## Exercise on point defects in crystals that contain scandium: substitution energy and maximum atomic spin moment

For this exercise we calculated the substitution energy and maximum atomic spin moment of 11 point defects in crystals that contain scandium with PBE, using Quantum ESPRESSO, and collected the results in the table.

| crystal | crystal structure | defect | substitution energy (eV) | max. spin moment of an atom (μB) |
|---|---|---|---|---|
| ScGa2InO6 | R3 | Cd-doped, cell of 40 atoms | 3.0 | 0.10 |
| Sc2Al2InN5 | R-3m | Zn-doped, cell of 40 atoms | 3.7 | 0.15 |
| Sc2Si2O7 | C2/m | Al-doped, cell of 33 atoms | 2.3 | 0.29 |
| Sc2CdS4 | I-4 | Pb-doped, cell of 35 atoms | 4.1 | 0.12 |
| ScZnInO4 | Imma | Mn-doped, cell of 28 atoms | 4.8 | 3.30 |
| ScN | rock salt | V-doped, cell of 32 atoms | 2.1 | 0.82 |
| ScBiO3 | R3c | Fe-doped, cell of 30 atoms | 5.9 | 3.73 |
| Sc2GaInO6 | Cm | F-doped, cell of 30 atoms | 0.3 | 0.15 |
| ScAl2InN4 | Pm | Ge-doped, cell of 32 atoms | 4.2 | 0.17 |
| ScTaPb2O6 | Amm2 | Al-doped, cell of 30 atoms | -0.5 | 0.10 |
| ScAl2InO6 | R3 | Cd-doped, cell of 40 atoms | 7.0 | 0.09 |

We looked for a link between the substitution energy and the maximum atomic spin moment in this table and found none that is clear. Split the table into the 3 crystals that contain aluminium and the rest. The mean substitution energy is 5.0 eV in the first group and 2.8 eV in the second.

Each defect is neutral, and its energy is taken with the pure elements as the source and sink of atoms.